# Computed density of states near the Fermi level, mean nearest-neighbour distance and work function for films with (0001) faces

The data set covers 11 films with (0001) faces. For each of them it gives the density of states near the Fermi level, mean nearest-neighbour distance and work function, calculated with LDA using GPAW.

| crystal | crystal structure | film | DOS within 0.2 eV of the Fermi level (states/eV per atom) | mean nearest-neighbour distance (Å) | work function (eV) |
|---|---|---|---|---|---|
| LiAu(0001) | – | 10 Å, Au at the surface | 0.336 | 2.550 | 4.828 |
| Li2Ag(0001) | – | 15 Å, Ag at the surface | 0.382 | 2.757 | 4.372 |
| BaPb3(0001) | R-3m | 14.2 Å | 0.445 | 3.325 | 3.444 |
| Cu3Sn(0001) | P6_3/mmc | 4.2 Å | 0.470 | 2.544 | 4.778 |
| Li(0001) | – | 10 Å, Li at the surface | 0.517 | 2.939 | 3.451 |
| Li2Mg(0001) | – | 15 Å, Mg at the surface | 0.529 | 3.009 | 3.989 |
| TaSi2(0001) | P6_222 | 6.5 Å | 0.804 | 2.573 | 4.422 |
| Hf(0001) | P6/mmm | 7.1 Å | 0.986 | 2.832 | 3.477 |
| FeNi(0001) | – | 8 Å, Fe at the surface | 1.146 | 2.415 | 5.663 |
| Mn3Ga(0001) | P6_3/mmc | 8.1 Å | 1.239 | 2.350 | 5.079 |
| LiSc(0001) | – | 10 Å, Sc at the surface | 1.365 | 3.053 | 3.857 |

The highest density of states near the Fermi level in the table belongs to LiSc(0001), at 1.365 states/eV per atom, and the lowest to LiAu(0001), at 0.336 states/eV per atom. No clear connection between density of states near the Fermi level and work function can be seen in these data.